This table holds calculated distance to the site's neighbours and maximum atomic spin moment for 8 phosphorus-doped crystals. I ran the calculations in the unnamed plane-wave code at the PBEsol level.

| crystal | crystal structure | defect | mean distance to neighbours (Å) | max. spin moment of an atom (μB) |
|---|---|---|---|---|
| Sr2MgB2S6 | C2/m | P-doped, cell of 33 atoms | 1.83 | 0.166 |
| Sc2Ge2O7 | C2/m | P-doped, cell of 33 atoms | 2.15 | 0.358 |
| YGaO3 | P6_3cm | P-doped, cell of 30 atoms | 2.16 | 0.260 |
| ZnWO4 | P2/c | P-doped, cell of 24 atoms | 2.24 | 0.268 |
| Ca2Ga2O5 | Ima2 | P-doped, cell of 36 atoms | 2.32 | 0.335 |
| Li2O | Pnma | P-doped, cell of 48 atoms | 2.33 | 0.364 |
| Ba3MoO6 | C2/m | P-doped, cell of 30 atoms | 2.56 | 0.459 |
| CaSnO3 | R-3 | P-doped, cell of 40 atoms | 2.56 | 0.456 |

Crystals with a larger distance to the site's neighbours mostly have a larger maximum atomic spin moment as well. I note P-doped ZnWO4 and P-doped Sc2Ge2O7 as one departure from the rule. The distance to the site's neighbours of P-doped ZnWO4 (2.24 Å) is larger than that of P-doped Sc2Ge2O7 (2.15 Å), and still its maximum atomic spin moment, 0.268 μB, is smaller than 0.358 μB.